Below are 9 films that contain aluminium with their mean nearest-neighbour distance, surface energy and density of states near the Fermi level, all calculated with PBEsol using Quantum ESPRESSO.

| crystal | crystal structure | film | mean nearest-neighbour distance (Å) | surface energy (J/m²) | DOS within 0.2 eV of the Fermi level (states/eV per atom) |
|---|---|---|---|---|---|
| AlCu(100) | C2/m | 15.7 Å | 2.440 | 1.760 | 0.24 |
| Al3Ni(010) | C2/m | 6.9 Å | 2.529 | 1.339 | 0.48 |
| AlRe2B2(110) | Cmmm | 11.7 Å | 2.083 | 3.088 | 0.49 |
| AlAs(001) | rock salt | 7.9 Å | 2.576 | 0.613 | 0.54 |
| AlMoB(001) | Cmcm | 6.2 Å | 2.150 | 3.054 | 0.67 |
| AlRu(110) | CsCl type | 8.4 Å | 2.563 | 2.525 | 0.87 |
| Ta2AlCu(110) | Pmmm | 6.9 Å | 2.734 | 2.289 | 0.89 |
| V2Al5(100) | P4/mbm | 4.5 Å | 2.582 | 2.143 | 1.41 |
| Zr3Al(0001) | P6_3/mmc | 7.5 Å | 2.964 | 1.895 | 1.80 |

Where the density of states near the Fermi level is higher, the mean nearest-neighbour distance tends to be larger as well. AlRe2B2(110) breaks this tendency: its density of states near the Fermi level is higher than that of AlCu(100) (0.49 states/eV per atom against 0.24 states/eV per atom), yet its mean nearest-neighbour distance is smaller (2.083 Å against 2.440 Å). At 1.80 states/eV per atom, the density of states near the Fermi level of Zr3Al(0001) is the highest. At 0.24 states/eV per atom, that of AlCu(100) is the lowest.